**Point defects in crystals that contain molybdenum: density of states near the Fermi level, distance to the site's neighbours and change in volume per atom**

For 14 point defects in crystals that contain molybdenum, the table gives the density of states near the Fermi level, distance to the site's neighbours and change in volume per atom as calculated with PBEsol in Quantum ESPRESSO 7.5.

| crystal | crystal structure | defect | DOS within 0.4 eV of the Fermi level (states/eV per atom) | mean distance to neighbours (Å) | change in volume (%) |
|---|---|---|---|---|---|
| OsMo3 | Pm-3n | Co-doped, cell of 32 atoms | 0.99 | 2.72 | -0.8 |
| Zr3Mo3Si2 | R32 | 25% Zn, −2% biaxial strain in the (0001) plane | 0.97 | 2.89 | 0.8 |
| PtMo3 | Pm-3n | 25% Au | 0.89 | 2.79 | 0.6 |
| Pt2WMo | Pmm2 | 25% Au | 0.66 | 2.79 | 1.5 |
| NbMo | Cmm2 | 16.7% W | 0.64 | 2.74 | -0.8 |
| WMo7 | Im-3m | Ta-doped, cell of 32 atoms | 0.62 | 2.73 | 0.3 |
| W2Mo | I4/mmm | Ta-doped, cell of 27 atoms | 0.54 | 2.74 | 0.3 |
| W2MoN3 | Amm2 | 16.7% P, +1% biaxial strain in the (001) plane | 0.51 | 2.31 | 5.0 |
| WMoN | I4_1md | 25% B | 0.48 | 2.13 | 1.6 |
| Nb2Mo2CN3 | P3m1 | 25% V | 0.45 | 2.11 | -2.6 |
| MoN | P6_3mc | 12.5% S | 0.44 | 2.33 | 5.7 |
| Ta3Al2Mo3C4 | P3m1 | 11.1% Nb | 0.42 | 2.16 | 0.4 |
| MoC | NiAs type | Sb-doped, cell of 36 atoms | 0.34 | 2.29 | 1.5 |
| Ta2Mo2CN3 | P3m1 | 25% W | 0.31 | 2.19 | 0.1 |

In most cases, a higher density of states near the Fermi level goes together with a larger distance to the site's neighbours. The tendency does not hold for Co-doped OsMo3 and Pt2WMo with 25% Au. With 0.99 states/eV per atom against 0.66 states/eV per atom, Co-doped OsMo3 has the higher density of states near the Fermi level, yet its distance to the site's neighbours (2.72 Å) is smaller than that of Pt2WMo with 25% Au (2.79 Å). We see the same break for WMoN with 25% B compared with Sb-doped MoC. The density of states near the Fermi level of WMoN with 25% B is higher, at 0.48 states/eV per atom against 0.34 states/eV per atom for Sb-doped MoC, while its distance to the site's neighbours is smaller, at 2.13 Å against 2.29 Å.